### Computed defect formation energy and maximum gap near the Fermi level of germanium vacancies

Below are the defect formation energy and maximum gap near the Fermi level of 8 germanium vacancies. All values come from PBE calculations run in Quantum ESPRESSO 7.5.

| crystal | crystal structure | defect | defect formation energy (eV) | max. gap near the Fermi level (eV) |
|---|---|---|---|---|
| Si3Ge3N8 | Pm | Ge vacancy (site 2 of 3), cell of 27 atoms | 8.8 | 2.3 |
| Si2GeN4 | Cc | Ge vacancy, cell of 27 atoms | 8.0 | 2.4 |
| GeAsSe | – | Ge vacancy (site 2 of 2), sheet, cell of 23 atoms | 2.2 | 0.8 |
| Si5Ge7N16 | P1 | Ge vacancy (site 6 of 7), cell of 27 atoms | 8.0 | 2.5 |
| Ge3N4 | I-43d | Ge vacancy, cell of 27 atoms | 7.5 | 0.7 |
| Li2GeTeO6 | R3 | Ge vacancy, cell of 39 atoms | 10.6 | 1.6 |
| Ge7Te4SeS2 | Cm | Ge vacancy (site 3 of 7), cell of 41 atoms | 0.7 | 0.5 |
| SiGe5N8 | I-4 | Ge vacancy (site 2 of 2), cell of 27 atoms | 7.6 | 1.0 |

Of all the crystals listed, the Ge vacancy in Si5Ge7N16 has the largest maximum gap near the Fermi level at 2.5 eV, while the Ge vacancy in Ge7Te4SeS2 has the smallest at 0.5 eV. On the whole, the defect formation energy goes up with the maximum gap near the Fermi level: where the maximum gap near the Fermi level is larger, the defect formation energy is mostly higher too. The trend does not hold for the Ge vacancy in Si5Ge7N16 and the Ge vacancy in Li2GeTeO6. The maximum gap near the Fermi level is 2.5 eV for the Ge vacancy in Si5Ge7N16 and 1.6 eV for the Ge vacancy in Li2GeTeO6, while the defect formation energy is 8.0 eV for the Ge vacancy in Si5Ge7N16, which is lower than the 10.6 eV of the Ge vacancy in Li2GeTeO6. If we take only the 4 crystals that contain silicon, the mean maximum gap near the Fermi level is 2.0 eV. For the rest it is 0.9 eV. All defects here are neutral. Their energies assume atoms are exchanged with the pure elements.